## Computed Poisson's ratio, bulk modulus and band gap for crystals of space group Pm-3m that contain nitrogen

For 14 crystals of space group Pm-3m that contain nitrogen, we calculated the Poisson's ratio, bulk modulus and band gap with PBEsol, using GPAW. The results are collected in the table below.

<table>
<tr><th>crystal</th><th>Poisson's ratio</th><th>bulk modulus (GPa)</th><th>band gap (eV)</th></tr>
<tr><td>Ca3BiN</td><td>0.166</td><td>59.1</td><td>0.35</td></tr>
<tr><td>Zr3HfN4</td><td>0.249</td><td>276.7</td><td>0.00</td></tr>
<tr><td>Sr3SbN</td><td>0.178</td><td>50.2</td><td>0.21</td></tr>
<tr><td>Ti3VN4</td><td>0.234</td><td>315.6</td><td>0.00</td></tr>
<tr><td>Fe4N</td><td>0.326</td><td>173.7</td><td>0.00</td></tr>
<tr><td>Zr3TiN4</td><td>0.245</td><td>267.4</td><td>0.00</td></tr>
<tr><td>Co4N</td><td>0.310</td><td>269.0</td><td>0.00</td></tr>
<tr><td>Ca3SbN</td><td>0.169</td><td>62.4</td><td>0.36</td></tr>
<tr><td>Ca3AsN</td><td>0.170</td><td>65.5</td><td>0.66</td></tr>
<tr><td>Y3InN</td><td>0.201</td><td>95.0</td><td>0.00</td></tr>
<tr><td>Ca3PN</td><td>0.173</td><td>68.0</td><td>0.74</td></tr>
<tr><td>Sc3AlN4</td><td>0.190</td><td>219.5</td><td>0.29</td></tr>
<tr><td>ScAl3N4</td><td>0.182</td><td>242.7</td><td>1.95</td></tr>
<tr><td>Sr3BiN</td><td>0.175</td><td>48.0</td><td>0.23</td></tr>
</table>

Crystals with a larger band gap mostly show a lower Poisson's ratio, although not every pair need follow this. ScAl3N4 and Ca3BiN run against this pattern. ScAl3N4 has the larger band gap (1.95 eV vs. 0.35 eV), and still its Poisson's ratio, 0.182, is higher than the 0.166 found for Ca3BiN. Another case runs against the tendency as well. Although the band gap of Ca3PN (0.74 eV) is larger than that of Ca3SbN (0.36 eV), the Poisson's ratio of Ca3PN is higher than that of Ca3SbN, with 0.173 against 0.169. For Ca3PN 0.173, Ca3AsN 0.170, Ca3SbN 0.169, Ca3BiN 0.166, which differ only in one element taken further down the same group, each step brings a decrease in the Poisson's ratio. Calculations with PBEsol usually give band gaps below the measured values.